# Table of mean nearest-neighbour distance and density for crystals that contain tellurium

Below are the mean nearest-neighbour distance and density for 13 crystals that contain tellurium. I obtained every value from r2SCAN calculations run in GPAW.

| crystal | mean nearest-neighbour distance (Å) | density (g/cm³) |
|---|---|---|
| AuTe2I (Pmma) | 2.89 | 7.54 |
| SnPbTe2 (P4/mmm) | 3.22 | 7.21 |
| ZnPbTeS (P4/mmm) | 2.87 | 7.02 |
| Ge2BiSb3Te8 (Pm) | 2.87 | 6.55 |
| Ge2Sb2Te5 (Cm) | 2.81 | 5.99 |
| GaInTe2 (I222) | 2.88 | 5.94 |
| ZnCu2GeTe4 (Aem2) | 2.58 | 5.94 |
| Ga3In5Te8 (C2) | 2.77 | 5.91 |
| MgIn4CdTe8 (F-43m) | 2.87 | 5.80 |
| LiGaTe2 (P3m1) | 2.78 | 5.11 |
| Ga2TeS (Fmmm) | 2.62 | 4.91 |
| LiAlTe2 (P3m1) | 2.77 | 4.50 |
| SrLi4Te2Br2 (P4/mmm) | 2.79 | 3.30 |

On the whole, a larger mean nearest-neighbour distance is mostly found in the crystals whose density is higher. The trend fails for ZnCu2GeTe4 and SrLi4Te2Br2. ZnCu2GeTe4 leads in density, 5.94 g/cm³ to 3.30 g/cm³, and yet its mean nearest-neighbour distance of 2.58 Å is smaller than the 2.79 Å of SrLi4Te2Br2. Among these results, ZnCu2GeTe4 has the smallest mean nearest-neighbour distance (2.58 Å) and SnPbTe2 the largest mean nearest-neighbour distance (3.22 Å).